The following table collects calculated formation energy, density, volume per atom and lattice parameter b for 7 crystals of space group Fddd that contain sulfur. We obtain them with PET-MAD-S 1.6 in UPET.

| crystal | formation energy (eV/atom) | density (g/cm³) | volume per atom (Å³) | b (Å) |
|---|---|---|---|---|
| K2AgSbS4 | -0.770 | 3.1 | 28.773 | 13.42 |
| Rb2Pd3S4 | -0.889 | 4.6 | 24.987 | 10.85 |
| K2VAgS4 | -1.152 | 2.9 | 26.115 | 13.04 |
| K2NbAgS4 | -1.215 | 3.0 | 27.875 | 13.35 |
| K2TaAgS4 | -1.240 | 3.7 | 27.902 | 13.30 |
| Rb2TaAgS4 | -1.263 | 4.1 | 30.091 | 13.65 |
| Cs2TaAgS4 | -1.299 | 4.3 | 32.961 | 14.16 |

The smallest volume per atom belongs to Rb2Pd3S4 (24.987 Å³), the largest volume per atom to Cs2TaAgS4 (32.961 Å³). As a rule, the lattice parameter b is larger where the volume per atom is larger. The tendency does not hold for K2TaAgS4 and K2NbAgS4. Although K2TaAgS4 has a larger volume per atom (27.902 Å³ against 27.875 Å³), its lattice parameter b is smaller than that of K2NbAgS4 (13.30 Å against 13.35 Å). Some of these crystals exist only on paper, and calculations like these cannot show whether all of them can be made.